This entry covers 15 crystals that contain oxygen. Their effective electron mass and minimum direct gap were calculated with LDA, using CP2K 2026.2. The crystal structures had been relaxed with PBEsol before these calculations.

```
crystal       structure  electron mass (mₑ)  minimum direct gap (eV)
ScAlO3              R3c                 3.2                      4.7
Ti2N2O           Cmc2_1                 0.9                      2.1
Zn2AlGa2InO8         Pm                 0.2                      1.4
Sn2OF2         P4_2/nmc                 0.5                      2.3
Mg2Zn3O5          I-4m2                 0.2                      1.3
ZrO2             P2_1/c                 1.4                      3.5
LaScO3             C2/c                 0.9                      3.9
SnSiO4           C222_1                 0.5                      2.9
CsHSO4           P2_1/c                 0.5                      5.4
GaPO4            C222_1                 0.5                      4.4
Sc2ZnO4          spinel                 0.4                      2.9
LaSb5O12           R-3m                 1.2                      3.1
AlGaCu2O4         P-3m1                 0.5                      2.2
Mg3CdO4              Pm                 0.3                      1.6
ScAl2BiO6         I-42m                 0.3                      2.3
```

The largest minimum direct gap here is 5.4 eV, for CsHSO4. The smallest is 1.3 eV, for Mg2Zn3O5. The minimum direct gap and the effective electron mass tend to rise together. Some crystals do not follow this. CsHSO4 and LaSb5O12 do not fit the tendency. The minimum direct gap is 5.4 eV for CsHSO4 and 3.1 eV for LaSb5O12. The effective electron mass is 0.5 mₑ for CsHSO4 and 1.2 mₑ for LaSb5O12, so the effective electron mass of CsHSO4 is smaller. Likewise, Sc2ZnO4 has a larger minimum direct gap than Ti2N2O, at 2.9 eV compared with 2.1 eV. Its effective electron mass of 0.4 mₑ is nevertheless smaller than the 0.9 mₑ of Ti2N2O. Split the table into the 3 crystals that contain zinc and the rest. The mean minimum direct gap is 1.9 eV for the first group and 3.2 eV for the second.